Using GPAW 26.7.0, the density of states near the Fermi level and defect formation energy were calculated at the PBE+D3(BJ) level for 7 point defects in crystals that contain tellurium, and the values are summarised in the following table.

| crystal | crystal structure | defect | DOS within 0.4 eV of the Fermi level (states/eV per atom) | defect formation energy (eV) |
|---|---|---|---|---|
| WTeS | P3m1 | Te interstitial, cell of 37 atoms | 0.1 | 2.173 |
| HfTeS | P3m1 | Te-on-S antisite, cell of 27 atoms | 0.2 | 1.505 |
| Hf3Ti2Te4Se6 | P3m1 | Hf vacancy (site 3 of 3), cell of 44 atoms | 0.3 | 4.412 |
| Pt3Te2Se4 | P-3m1 | Te interstitial, cell of 37 atoms | 0.3 | 3.122 |
| W3MoTe8 | Pm | Te vacancy (site 1 of 8), cell of 23 atoms | 0.4 | 2.533 |
| NbTeSe | Cm | Te vacancy (site 1 of 3), cell of 26 atoms | 0.5 | 2.461 |
| Nb2TeS3 | P3m1 | Te-on-S antisite (site 3 of 3), cell of 24 atoms | 0.7 | 1.202 |

Within this set, the defect formation energy does not vary with the density of states near the Fermi level in any systematic way.

In each case the defect carries no charge, and the energy is referenced to exchange of atoms with the pure elements.